Computed maximum gap near the Fermi level and maximum shift of a host atom of sodium vacancies in crystals that contain oxygen

Below are 16 sodium vacancies in crystals that contain oxygen with their maximum gap near the Fermi level and maximum shift of a host atom. Each value was calculated in VASP 6.6.1 with PBE.

| crystal | crystal structure | defect | max. gap near the Fermi level (eV) | max. shift of a host atom (Å) |
|---|---|---|---|---|
| NaCuO | I4/mmm | Na vacancy, cell of 35 atoms | 1.231 | 0.197 |
| NaScO2 | R-3m | Na vacancy, cell of 27 atoms | 4.175 | 0.067 |
| NaInO2 | R-3m | Na vacancy, +2.4% biaxial strain in the (0001) plane, cell of 27 atoms | 1.720 | 0.089 |
| Na3VH6O7 | R3 | Na vacancy, cell of 33 atoms | 3.856 | 0.398 |
| NaTlO2 | R-3m | Na vacancy, cell of 27 atoms | 0.689 | 0.129 |
| NaCoO2 | R-3m | Na vacancy, cell of 27 atoms | 0.782 | 0.103 |
| NaSbO3 | Fd-3m | Na vacancy, cell of 39 atoms | 1.409 | 0.132 |
| KNaNbSbO6 | F-43m | Na vacancy, cell of 39 atoms | 2.234 | 0.055 |
| Na2MgSiO4 | Pc | Na vacancy (site 2 of 2), cell of 31 atoms | 3.813 | 0.234 |
| Na5ReO6 | C2/m | Na vacancy (site 3 of 3), cell of 35 atoms | 2.168 | 0.108 |
| KNaSb2O6 | R3 | Na vacancy, cell of 39 atoms | 2.594 | 0.291 |
| NaCNO | R3m | Na vacancy, cell of 31 atoms | 4.492 | 0.271 |
| Na2PtO2 | Immm | Na vacancy, −1.2% biaxial strain in the (001) plane, cell of 34 atoms | 1.430 | 0.238 |
| NaO | P-62m | Na vacancy (site 1 of 2), cell of 35 atoms | 1.777 | 0.182 |
| NaAlSi2O6 | C2/c | Na vacancy, cell of 39 atoms | 5.288 | 0.089 |
| NaLiO | P6_3/mmc | Na vacancy, cell of 23 atoms | 3.002 | 0.259 |

In this table, the maximum shift of a host atom says little about the maximum gap near the Fermi level. The Na vacancy in Na3VH6O7 has the largest maximum shift of a host atom in the table, 0.398 Å. The Na vacancy in KNaNbSbO6 has the smallest maximum shift of a host atom, 0.055 Å.